## Calculated mean nearest-neighbour distance and maximum zone-centre phonon frequency without LO shift of crystals that contain erbium

We look at 7 crystals that contain erbium. The table gives their mean nearest-neighbour distance and maximum zone-centre phonon frequency without LO shift. The values were calculated in UPET with PET-OMat-S.

```
crystal  structure  mean nearest-neighbour distance (Å)  max. phonon at Γ, no LO shift (cm⁻¹)
Er2H2C       I-4m2                               2.1873                                1488.6
ErScC4        Pmmm                               1.8841                                 945.1
ErZrC4        Pmmm                               1.9045                                 920.6
ErNi4Re      F-43m                               2.5555                                 346.6
ErP      rock salt                               2.8067                                 208.4
ErYGaCd      F-43m                               3.1539                                 139.8
ErYZnCd      F-43m                               3.1661                                 132.2
```

Sort the crystals by mean nearest-neighbour distance. The maximum zone-centre phonon frequency without LO shift then mostly falls. So a larger mean nearest-neighbour distance tends to mean a lower maximum zone-centre phonon frequency without LO shift. Er2H2C has a larger mean nearest-neighbour distance than ErScC4 (2.1873 Å against 1.8841 Å). Yet its maximum zone-centre phonon frequency without LO shift is higher: 1488.6 cm⁻¹ against 945.1 cm⁻¹.